### Calculated minimum optical phonon frequency and formation energy for crystals that contain tin

Using MACE with MACE-MPA-0, we obtained the minimum optical phonon frequency and formation energy of 9 crystals that contain tin, listed in the table below. Unlike the other columns, the mean atomic mass comes from the formula and not from the calculations.

| crystal | structure | mean atomic mass (u) | min. optical phonon at Γ (cm⁻¹) | formation energy (eV/atom) |
|---|---|---|---|---|
| CoCuAgSn | F-43m | 87.3 | 111 | 0.203 |
| Si7Sn3 | R3m | 55.3 | 45 | 0.140 |
| Co2NiSn | F-43m | 73.8 | 114 | 0.065 |
| Ni6Sn2C | P-62m | 66.8 | -43 | 0.051 |
| BeSnP2 | I-42d | 47.4 | 107 | -0.240 |
| Zn2Sn3O5 | R-3m | 56.7 | -168 | -1.045 |
| NbSn2BiO6 | P4/mmm | 63.5 | -221 | -1.480 |
| RbLaSn2O6 | P4/mmm | 55.8 | 36 | -2.245 |
| Yb2TiSnO6 | P4/mmm | 60.9 | -166 | -2.836 |

In most pairs of crystals, the one with the higher formation energy also has the higher minimum optical phonon frequency. An exception appears between Zn2Sn3O5 (formation energy -1.045 eV/atom, minimum optical phonon frequency -168 cm⁻¹) and RbLaSn2O6 (formation energy -2.245 eV/atom, minimum optical phonon frequency 36 cm⁻¹). The formation energy is higher for Zn2Sn3O5, but its minimum optical phonon frequency is lower. No crystal in the table exceeds the minimum optical phonon frequency of Co2NiSn, and none falls below that of NbSn2BiO6. The mean minimum optical phonon frequency is -130 cm⁻¹ for the 4 crystals that contain oxygen and 67 cm⁻¹ for the remaining ones. In the phonon table, imaginary frequencies are written as negative numbers. Their presence means that this form of the structure is not stable. It remains open from these calculations whether all of the crystals can be made, since some exist only on paper.